# Results of a calculation of bulk modulus and mean nearest-neighbour distance for crystals of space group Cmmm that contain nickel

Collected here are the bulk modulus and mean nearest-neighbour distance of 10 crystals of space group Cmmm that contain nickel. None of the values is taken from experiment, since each was obtained in an MEAM calculation with LAMMPS 22 Jul 2025.

```
crystal    bulk modulus (GPa)  mean nearest-neighbour distance (Å)
MnFe2Ni5                178.2                               2.5001
Mn2FeNi9                179.6                               2.5119
MnFeNi6                 181.2                               2.5053
MnFe2Ni9                182.7                               2.5037
FeCoNi6                 189.7                               2.4856
Cr5Ni                   191.8                               2.4609
FeCoNi2                 195.7                               2.4996
Fe7Co5Ni2               203.1                               2.4655
CoNi3                   204.3                               2.4909
Fe4Co3Ni                208.4                               2.4666
```

The bulk modulus and the mean nearest-neighbour distance broadly move in opposite directions, so that crystals whose bulk modulus is higher usually have a smaller mean nearest-neighbour distance. One pair that departs from this trend is CoNi3 and Cr5Ni. Although the bulk modulus of CoNi3 is higher (204.3 GPa compared with 191.8 GPa), its mean nearest-neighbour distance of 2.4909 Å is larger than the 2.4609 Å found for Cr5Ni. In the results for MnFeNi6 and MnFe2Ni5, the expected ordering is broken once more, as the mean nearest-neighbour distance of MnFeNi6, 2.5053 Å, is larger than the 2.5001 Å of MnFe2Ni5, even though MnFeNi6 has the higher bulk modulus, with 181.2 GPa compared with 178.2 GPa. The mean nearest-neighbour distance of Mn2FeNi9, 2.5119 Å, is the largest in the set, whereas that of Cr5Ni, 2.4609 Å, is the smallest.